# Computed volume per atom and density for crystals of space group P3m1

Calculated volume per atom and density for 18 crystals of space group P3m1 follow. Method: optB86b-vdW, program: VASP. The mean atomic mass column comes from the chemical formula, not from the calculations.

| crystal | volume per atom (Å³) | density (g/cm³) | mean atomic mass (u) |
|---|---|---|---|
| Si2Ge2SnC | 18.29 | 5.0 | 55.36 |
| In4TeSeS2 | 29.48 | 5.1 | 91.25 |
| Ti3Al2W3C4 | 12.19 | 9.0 | 66.43 |
| AgGaS2 | 18.84 | 5.3 | 60.43 |
| ZrTiSe2S2 | 22.02 | 4.5 | 60.19 |
| Cd2AsCl | 29.47 | 4.7 | 83.80 |
| MgZnO2 | 12.03 | 4.2 | 30.42 |
| Sn3TeSe5 | 27.16 | 6.0 | 97.62 |
| AlInAsP | 24.47 | 4.2 | 61.92 |
| Hf3Al2W3C4 | 13.41 | 12.3 | 99.08 |
| Ge7Pb | 26.02 | 5.7 | 89.45 |
| AlIn2As3 | 26.95 | 4.9 | 80.23 |
| In4Te2SeS | 31.78 | 5.4 | 103.19 |
| Ga2In4Sb5P | 31.77 | 5.4 | 103.21 |
| AlAgS2 | 18.27 | 4.5 | 49.74 |
| Zr3Al2W3C4 | 13.68 | 9.4 | 77.27 |
| TiAlCN | 11.07 | 3.8 | 25.22 |
| SiGe7 | 23.37 | 4.8 | 67.06 |

Crystals with a larger volume per atom mostly have a higher mean atomic mass as well. Compare AlInAsP and Hf3Al2W3C4: volume per atom is 24.47 Å³ and 13.41 Å³, mean atomic mass is 61.92 u and 99.08 u. So AlInAsP has the larger volume per atom but the lower mean atomic mass. The 5 crystals that contain carbon have a mean volume per atom of 13.73 Å³. The others average 24.74 Å³.